Densities of states near the Fermi level for a set of crystals of three elements

Calculations with PBE in the unnamed code were carried out for 12 crystals of three elements, and the resulting densities of states near the Fermi level are collected in the table. All structures were relaxed with PBEsol before these calculations were carried out. The column with the mean atomic mass is derived from the formula, not from the calculated results.

| crystal | DOS within 0.2 eV of the Fermi level (states/eV per atom) | mean atomic mass (u) |
|---|---|---|
| Pt4Si3Ge (Pm) | 0.24 | 117 |
| Co2PdSi6 (P-3m1) | 0.25 | 44 |
| Ni4Si3Ge (Pm) | 0.28 | 49 |
| Pd4Si3Ge (Pm) | 0.28 | 73 |
| Hf4NbN5 (R-3m) | 0.32 | 88 |
| Al3Ni2Cu3 (P4mm) | 0.40 | 49 |
| Ti4NbN5 (R-3m) | 0.43 | 35 |
| TaVS5 (Pm) | 0.48 | 56 |
| LaTiGa4 (P6/mmm) | 0.59 | 78 |
| BaMnGe2 (I4/mmm) | 0.70 | 84 |
| FeCoS2 (Imm2) | 0.74 | 45 |
| FeCoTe2 (Imm2) | 0.88 | 92 |

When density of states near the Fermi level is compared with mean atomic mass, no clear pattern is found for these crystals. Averaged over the 4 crystals that contain silicon, the density of states near the Fermi level comes to 0.26 states/eV per atom, while the other crystals give a mean of 0.57 states/eV per atom. The lowest density of states near the Fermi level is obtained for Pt4Si3Ge (0.24 states/eV per atom) and the highest density of states near the Fermi level for FeCoTe2 (0.88 states/eV per atom).